For 8 crystals that contain arsenic, I give the c-axis lattice thermal conductivity at 300 K, volume per atom and density below. These are calculated values, obtained with PET-OMAD-S as implemented in UPET.

\begin{tabular}{lrrrr}
\hline
crystal & structure & c-axis lattice thermal conductivity at 300 K (W/(m K)) & volume per atom (Å³) & density (g/cm³) \\
\hline
BAsO4 & I-4 & 39 & 11.63 & 3.56 \\
BeGeAs2 & I-42d & 35 & 19.61 & 4.90 \\
SrZn2As2 & P-3m1 & 4 & 21.83 & 5.60 \\
Ga6SbAs4P & P3m1 & 10 & 23.15 & 5.20 \\
Al6SbAs4P & P3m1 & 14 & 23.39 & 3.63 \\
AlIn3As4 & P3m1 & 10 & 26.86 & 5.19 \\
In6SbAs4P & P3m1 & 5 & 28.76 & 5.49 \\
In2SbAs & I-42d & 9 & 31.27 & 5.66 \\
\hline
\end{tabular}

I see a tendency for a higher c-axis lattice thermal conductivity at 300 K to go with a lower density. It is not without exceptions. I note an exception in BeGeAs2 and Al6SbAs4P. The c-axis lattice thermal conductivity at 300 K is 35 W/(m K) for BeGeAs2 and 14 W/(m K) for Al6SbAs4P, and the density is 4.90 g/cm³ and 3.63 g/cm³, so the density of BeGeAs2 is higher.